Listed below are 10 crystals that contain tellurium with their effective electron mass and effective hole mass. All values were calculated with GLLB-SC, using GPAW. Relaxation of the structures was done first, with PBEsol.

| crystal | structure | electron mass (mₑ) | hole mass (mₑ) |
|---|---|---|---|
| Zn4TeSe2S | Pmm2 | 0.137 | 0.30 |
| MgZnTe2 | P3m1 | 0.152 | 0.36 |
| Zn3TeS2 | R3 | 0.191 | 0.38 |
| CdHgSnTe4 | I-4 | 0.055 | 0.11 |
| Cd4Pb2Te3Se3 | P3m1 | 0.292 | 0.38 |
| Be2Cd4Te5Se | Pmm2 | 0.161 | 0.27 |
| Mg2Cd4Te5Se | Pmm2 | 0.149 | 0.32 |
| Ge2SnTe2Se | P3m1 | 0.365 | 0.33 |
| MgTe | wurtzite | 0.209 | 0.55 |
| Zn3CdHgTe5 | Cm | 0.074 | 0.17 |

At the top of the range in effective electron mass stands Ge2SnTe2Se, with 0.365 mₑ. At the bottom stands CdHgSnTe4, with 0.055 mₑ. A larger effective hole mass tends to go with a larger effective electron mass, though not in every case.

Zn3TeS2 and Ge2SnTe2Se are an exception. The effective hole mass of Zn3TeS2, 0.38 mₑ, exceeds that of Ge2SnTe2Se, 0.33 mₑ, yet the effective electron mass of Zn3TeS2 is smaller: 0.191 mₑ against 0.365 mₑ. Likewise for Mg2Cd4Te5Se and Be2Cd4Te5Se. The effective hole mass of Mg2Cd4Te5Se is larger (0.32 mₑ against 0.27 mₑ), but its effective electron mass is smaller (0.149 mₑ against 0.161 mₑ). Among the crystals, the 5 that contain selenium average 0.221 mₑ in effective electron mass. The others average 0.136 mₑ. Whether every one of these crystals can actually be made is not something these calculations reveal. Some are known only on paper.